### Crystals that contain gallium: densities of states near the Fermi level

Below are 8 crystals that contain gallium. The columns give their densities of states near the Fermi level. These values come from PBE+D3(BJ) calculations in CP2K. A separate relaxation with PBE gave the crystal structures. Mean atomic mass is taken from the formula. It is not part of the computed results.

\begin{tabular}{lrrr}
\hline
crystal & structure & DOS within 0.2 eV of the Fermi level (states/eV per atom) & mean atomic mass (u) \\
\hline
LaGaSe3 & cubic perovskite & 0.33 & 89 \\
AlGaSbN & Pmm2 & 0.32 & 58 \\
AlGaSbN & Cm & 0.19 & 58 \\
Ga2Sb3AsP4 & R3m & 0.17 & 70 \\
Ga2In2SbN3 & Pm & 0.15 & 67 \\
Ga2AsN & P3m1 & 0.14 & 57 \\
Na2Ga2SeS3 & Pm & 0.12 & 45 \\
Ga3AsN2 & I-4m2 & 0.10 & 52 \\
\hline
\end{tabular}

The mean atomic mass mostly grows with the density of states near the Fermi level. A few crystals may break this pattern. AlGaSbN (Pmm2) and Ga2Sb3AsP4 go against this tendency. AlGaSbN (Pmm2) has the higher density of states near the Fermi level, 0.32 states/eV per atom against 0.17 states/eV per atom. Yet its mean atomic mass is lower, 58 u against 70 u. The mean density of states near the Fermi level is 0.14 states/eV per atom for the 3 crystals that contain arsenic. It is 0.22 states/eV per atom for the others. The density of states near the Fermi level ranges from 0.10 states/eV per atom to 0.33 states/eV per atom. The low end is Ga3AsN2. The high end is LaGaSe3.